A comparison of mean nearest-neighbour distance, minimum direct gap and maximum zone-centre phonon frequency without LO shift across crystals of space group P4mm

This table summarises the mean nearest-neighbour distance, minimum direct gap and maximum zone-centre phonon frequency without LO shift of 14 crystals of space group P4mm. The values are not measured but were calculated with PBE+D3(BJ) in VASP 6.6.1.

```
crystal    mean nearest-neighbour distance (Å)  minimum direct gap (eV)  max. phonon at Γ, no LO shift (cm⁻¹)
LiNbSb2O6                                2.037                      1.1                                   783
MgGeO3                                   1.866                      2.4                                   747
Li2Be2SeC                                2.078                      1.9                                   688
MgGeO2                                   2.002                      2.1                                   647
LiAsO2                                   1.923                      1.6                                   596
LuScCl2O2                                2.383                      4.2                                   590
LuScBr2O2                                2.431                      3.8                                   582
MgPbO2                                   2.105                      2.4                                   552
CaZrI2O2                                 2.522                      2.3                                   520
SrZrI2O2                                 2.570                      2.1                                   490
ZrPbI2O2                                 2.576                      2.0                                   476
Sb2IBrO2                                 2.580                      1.6                                   450
TlSbO2                                   2.214                      1.6                                   449
Cu2ICl                                   2.466                      1.0                                   203
```

Within this set, the largest mean nearest-neighbour distance belongs to Sb2IBrO2 (2.580 Å), while the smallest mean nearest-neighbour distance is found for MgGeO3 (1.866 Å). Crystals with a larger mean nearest-neighbour distance tend, on the whole, to have a lower maximum zone-centre phonon frequency without LO shift. One departure concerns CaZrI2O2 and TlSbO2. With a mean nearest-neighbour distance of 2.522 Å, CaZrI2O2 exceeds TlSbO2 (2.214 Å), while its maximum zone-centre phonon frequency without LO shift, at 520 cm⁻¹, is higher than that of TlSbO2, at 449 cm⁻¹. A similar exception is presented by ZrPbI2O2 and Cu2ICl. Of the two, ZrPbI2O2 has the larger mean nearest-neighbour distance (2.576 Å and 2.466 Å, respectively), while its maximum zone-centre phonon frequency without LO shift of 476 cm⁻¹ is nonetheless higher than the value of 203 cm⁻¹ obtained for Cu2ICl.